**Computed values of c-axis lattice thermal conductivity at 300 K, band gap, maximum zone-centre phonon frequency without LO shift and formation energy for crystals that contain oxygen**

In the table that follows, 12 crystals that contain oxygen are listed together with their c-axis lattice thermal conductivity at 300 K, band gap, maximum zone-centre phonon frequency without LO shift and formation energy, as calculated with r2SCAN in the unnamed plane-wave code.

| crystal | c-axis lattice thermal conductivity at 300 K (W/(m K)) | band gap (eV) | max. phonon at Γ, no LO shift (cm⁻¹) | formation energy (eV/atom) |
|---|---|---|---|---|
| MoPbO4 (I4_1/a) | 1.2 | 3.0 | 884.2 | -1.98 |
| CaMoO4 (I4_1/a) | 3.2 | 3.8 | 894.8 | -2.76 |
| TiSnO4 (I4_1md) | 6.5 | 2.2 | 780.4 | -2.55 |
| Ga2O3 (P6_3/mmc) | 6.7 | 2.9 | 717.1 | -2.01 |
| YVO4 (I4_1/amd) | 11.7 | 3.3 | 914.4 | -3.30 |
| GaIn3Cd2O8 (R-3m) | 12.1 | 1.6 | 624.6 | -1.72 |
| MgTiO3 (R3c) | 12.5 | 3.9 | 796.7 | -3.22 |
| Zn2GaIn3O8 (R-3m) | 14.7 | 2.1 | 624.3 | -1.79 |
| Mg2GaIn3O8 (R-3m) | 16.7 | 2.7 | 626.6 | -2.17 |
| Mg3ZnSn2O8 (R-3m) | 18.2 | 1.9 | 720.6 | -2.26 |
| CdO (wurtzite) | 19.9 | 0.2 | 436.6 | -1.18 |
| Ti2N2O (I4/mmm) | 22.6 | 1.0 | 777.3 | -2.18 |

At one end of the range lies Ti2N2O, with a c-axis lattice thermal conductivity at 300 K of 22.6 W/(m K), and at the other end lies MoPbO4, with a c-axis lattice thermal conductivity at 300 K of 1.2 W/(m K). In general, a higher c-axis lattice thermal conductivity at 300 K is accompanied by a smaller band gap, although the relation is not strict. The tendency does not hold for MgTiO3 and TiSnO4. Here MgTiO3 has the higher c-axis lattice thermal conductivity at 300 K (12.5 W/(m K), against 6.5 W/(m K) for TiSnO4), but its band gap, 3.9 eV, is larger than the 2.2 eV found for TiSnO4. A further exception is provided by Mg2GaIn3O8 and GaIn3Cd2O8. The higher c-axis lattice thermal conductivity at 300 K is found for Mg2GaIn3O8 (16.7 W/(m K) against 12.1 W/(m K)), yet its band gap of 2.7 eV is larger than the 1.6 eV obtained for GaIn3Cd2O8.